### Table of volume per atom and electron–phonon coupling constant for crystals that contain titanium

Calculated values of volume per atom and electron–phonon coupling constant are given for 9 crystals that contain titanium. All calculations were carried out in the unnamed plane-wave code at the PBEsol level.

```
crystal    structure  volume per atom (Å³)  electron–phonon coupling λ
TiTaAl4         Amm2                15.659                        0.30
TiTa3C4       I4/mmm                10.701                        0.58
TiTaC2         P-4m2                13.309                        0.35
Ti2MoSi6        C222                13.568                        0.20
ZrTi3N4       I4/mmm                10.006                        0.77
Zr2TiNbN4      P-6m2                10.805                        0.64
HfTiCN          P4mm                10.835                        0.44
Ti2SnC      P6_3/mmc                14.546                        0.25
Ti2InN      P6_3/mmc                14.006                        0.41
```

- For most crystals in the table, a larger volume per atom is accompanied by a smaller electron–phonon coupling constant.
- Against this tendency, the electron–phonon coupling constant of TiTaAl4 (0.30) is larger than that of Ti2MoSi6 (0.20), even though the volume per atom of TiTaAl4 (15.659 Å³) is larger than that of Ti2MoSi6 (13.568 Å³).
- At the upper end of the range of electron–phonon coupling constant lies ZrTi3N4 with 0.77. At the lower end lies Ti2MoSi6 with 0.20.
- Of the crystals listed, 4 contain nitrogen. Their mean electron–phonon coupling constant is 0.56, against 0.34 for the remaining entries.